Here we look at 12 crystals of three elements. Their Fermi velocity and mean nearest-neighbour distance were calculated with optB86b-vdW in VASP 6.6.1 and are given in the table. Unlike the other columns, the mean atomic mass is not calculated here but taken from the formula.

| crystal | mean Fermi velocity (×10⁵ m/s) | mean atomic mass (u) | mean nearest-neighbour distance (Å) |
|---|---|---|---|
| MgMnBi (half-Heusler) | 2.421 | 96 | 2.83 |
| FeCoNi2 (Pmm2) | 2.609 | 58 | 2.46 |
| Nb2CoRu (P4/mmm) | 2.779 | 86 | 2.68 |
| V2GaC (R-3m) | 3.128 | 46 | 2.19 |
| TiVCu2 (Pmm2) | 3.370 | 56 | 2.57 |
| CdSiN2 (P-6m2) | 3.745 | 42 | 1.96 |
| MnCuSb (half-Heusler) | 5.376 | 80 | 2.61 |
| ZrNbC2 (R-3m) | 6.031 | 52 | 2.28 |
| Hf2GaC (R-3m) | 6.094 | 110 | 2.43 |
| MnPtSb (half-Heusler) | 7.414 | 124 | 2.68 |
| AlCu2Ag (P4mm) | 11.101 | 65 | 2.56 |
| ZnGaCu2 (P4/mmm) | 11.638 | 66 | 2.60 |

The largest mean nearest-neighbour distance belongs to MgMnBi (2.83 Å). The smallest mean nearest-neighbour distance belongs to CdSiN2 (1.96 Å). On the whole, the mean nearest-neighbour distance goes up with the mean atomic mass: where the mean atomic mass is higher, the mean nearest-neighbour distance tends to be larger too. The tendency does not hold everywhere. Compare Hf2GaC and ZnGaCu2: the mean atomic mass is 110 u for Hf2GaC and 66 u for ZnGaCu2, while the mean nearest-neighbour distance is 2.43 Å for Hf2GaC and 2.60 Å for ZnGaCu2, so the mean nearest-neighbour distance of Hf2GaC is smaller.